This table gives calculated values of effective electron mass, formation energy and band gap for 6 crystals that contain tin. The calculations were done with PBE+D3(BJ) in GPAW 26.7.0. Unlike the other columns, the mean atomic mass is simply worked out from the formula of each crystal.

| crystal | mean atomic mass (u) | electron mass (mₑ) | formation energy (eV/atom) | band gap (eV) |
|---|---|---|---|---|
| Sn5Se2S8 (P3m1) | 67 | 0.4 | -0.51 | 0.72 |
| ZrSn4Se2S8 (P3m1) | 65 | 0.6 | -0.74 | 0.53 |
| ZrSn3S8 (P-3m1) | 59 | 0.7 | -0.78 | 0.52 |
| ZnSnS3 (R-3) | 56 | 0.1 | -0.59 | 1.16 |
| SnSb2O6 (R3) | 51 | 1.3 | -1.27 | 1.34 |
| MoSnTeO8 (P3m1) | 43 | 0.5 | -1.37 | 1.54 |

Of the crystals in the table, MoSnTeO8 has the largest band gap, at 1.54 eV, and ZrSn3S8 has the smallest, at 0.52 eV. As a rule, crystals with a larger band gap have a lower mean atomic mass, though there are exceptions. Compare Sn5Se2S8 with ZrSn3S8. Although Sn5Se2S8 has the larger band gap of the two (0.72 eV and 0.52 eV), its mean atomic mass of 67 u is higher than the 59 u of ZrSn3S8.

Keep in mind that PBE+D3(BJ) tends to give band gaps smaller than those measured.